## Films with (100) faces: mean nearest-neighbour distance, minimum direct gap, surface energy and electron affinity from calculation

Using PBEsol as implemented in VASP, we computed the mean nearest-neighbour distance, minimum direct gap, surface energy and electron affinity of 8 films with (100) faces, and the table shows them side by side.

| crystal | crystal structure | film | mean nearest-neighbour distance (Å) | minimum direct gap (eV) | surface energy (J/m²) | electron affinity (eV) |
|---|---|---|---|---|---|---|
| HfO2(100) | rutile | 4.8 Å | 1.9518 | 4.498 | 1.34 | 3.3 |
| Li2CN2(100) | I4/mmm | 3.7 Å | 1.5301 | 3.631 | 0.37 | 1.3 |
| Al3In2As5(100) | Imm2 | 4.1 Å | 2.4465 | 1.747 | 0.58 | 3.7 |
| Al2Ga2P3Cl3(100) | C2 | 15.4 Å | 2.3491 | 1.313 | 0.49 | 4.4 |
| Ga2In3P5(100) | C2 | 9.0 Å | 2.4226 | 1.244 | 1.07 | 3.6 |
| Ag2Se(100) | P2_12_12_1 | 6.7 Å | 2.6061 | 0.779 | 0.37 | 4.7 |
| CdPb3Te4(100) | C2/m | 7.3 Å | 3.0083 | 0.684 | 0.47 | 3.9 |
| Zr4As4C(100) | I4/mmm | 9.3 Å | 2.4510 | 0.286 | 0.67 | 4.2 |

Where the minimum direct gap is larger, the mean nearest-neighbour distance is usually smaller. HfO2(100) and Li2CN2(100) do not fit the pattern. The minimum direct gap of HfO2(100), 4.498 eV, is larger than that of Li2CN2(100), 3.631 eV, but its mean nearest-neighbour distance is larger: 1.9518 Å versus 1.5301 Å. Of all the crystals listed, CdPb3Te4(100) has the largest mean nearest-neighbour distance (3.0083 Å) and Li2CN2(100) the smallest mean nearest-neighbour distance (1.5301 Å).